# Computed elastic constant C12 and Poisson's ratio for crystals of space group F-43m that contain cobalt

The elastic constant C12 and Poisson's ratio of 6 crystals of space group F-43m that contain cobalt are listed in the table below. All values were calculated at the PBEsol level with GPAW.

| crystal | C12 (GPa) | Poisson's ratio |
|---|---|---|
| TiInFeCo | 136.10 | 0.29 |
| HfInFeCo | 125.06 | 0.27 |
| TiAlFeCo | 119.43 | 0.23 |
| ZrInFeCo | 120.12 | 0.28 |
| Fe2CoGe | 199.03 | 0.33 |
| AlCoNiRu | 203.19 | 0.35 |

A tendency for the elastic constant C12 to be higher in crystals whose Poisson's ratio is higher can be seen in the table. An exception is found for ZrInFeCo and HfInFeCo. The Poisson's ratio of ZrInFeCo is higher (0.28 against 0.27), yet its elastic constant C12 is lower (120.12 GPa against 125.06 GPa).

The Poisson's ratio ranges from 0.23 for TiAlFeCo to 0.35 for AlCoNiRu. The series TiInFeCo 0.29, ZrInFeCo 0.28, HfInFeCo 0.27 differs by a single element taken from successive rows of one group, and the Poisson's ratio falls at every step.